Below are 9 point defects in crystals that contain molybdenum with their gap between filled and empty levels and maximum shift of a host atom. The values come from LDA calculations in SIESTA 5.4.2.

| crystal | crystal structure | defect | gap between filled and empty levels (eV) | max. shift of a host atom (Å) |
|---|---|---|---|---|
| WMo3Te8 | Pmm2 | Mo interstitial, cell of 25 atoms | 0.00 | 1.886 |
| WMoSe2S2 | P-6m2 | Se interstitial, cell of 25 atoms | 0.00 | 0.973 |
| MoTe2 | P6_3/mmc | Te vacancy, cell of 23 atoms | 0.07 | 0.116 |
| Mo2TeSeS2 | P3m1 | S vacancy (site 2 of 2), cell of 23 atoms | 0.00 | 0.078 |
| MoSeS | P-6m2 | Se vacancy, cell of 23 atoms | 0.27 | 0.074 |
| WMoSe4 | P-6m2 | Mo vacancy, cell of 23 atoms | 0.00 | 0.066 |
| MoSe2 | P6_3/mmc | Se vacancy, cell of 23 atoms | 0.20 | 0.064 |
| Mo2SeS3 | P3m1 | Se vacancy, cell of 23 atoms | 0.12 | 0.062 |
| Mo4TeSeS6 | Cm | Se-on-S antisite (site 4 of 6), cell of 24 atoms | 0.44 | 0.032 |

On the whole, the gap between filled and empty levels is smaller where the maximum shift of a host atom is larger. The Te vacancy in MoTe2 and the Mo vacancy in WMoSe4 go against this: the Te vacancy in MoTe2 has the larger maximum shift of a host atom (0.116 Å against 0.066 Å), yet its gap between filled and empty levels is larger (0.07 eV against 0.00 eV). For the 3 crystals that contain tungsten, the mean gap between filled and empty levels is 0.00 eV. The remaining crystals give 0.18 eV.